## Computed minimum direct gaps across a set of crystals of space group Pmm2

Listed here are 7 crystals of space group Pmm2 together with their minimum direct gaps, which were obtained from HSE06@PBE calculations in GPAW. All crystal structures were relaxed beforehand with r2SCAN+D3(BJ). The column of mean atomic masses is derived from the formulas rather than computed.

| crystal | minimum direct gap (eV) | mean atomic mass (u) |
|---|---|---|
| GaB3PN3 | 2.625 | 21.9 |
| ZnSn7O8 | 1.910 | 64.0 |
| InB3PN3 | 1.506 | 27.5 |
| GaB3AsN3 | 1.798 | 27.4 |
| Al4B4PN7 | 2.698 | 17.5 |
| AlB3PN3 | 2.599 | 16.6 |
| AlBN2 | 3.828 | 16.5 |

In most cases, a larger minimum direct gap goes together with a lower mean atomic mass. An exception is GaB3PN3: its minimum direct gap (2.625 eV) is larger than that of AlB3PN3 (2.599 eV), yet its mean atomic mass, 21.9 u, is higher than that of AlB3PN3 (16.6 u).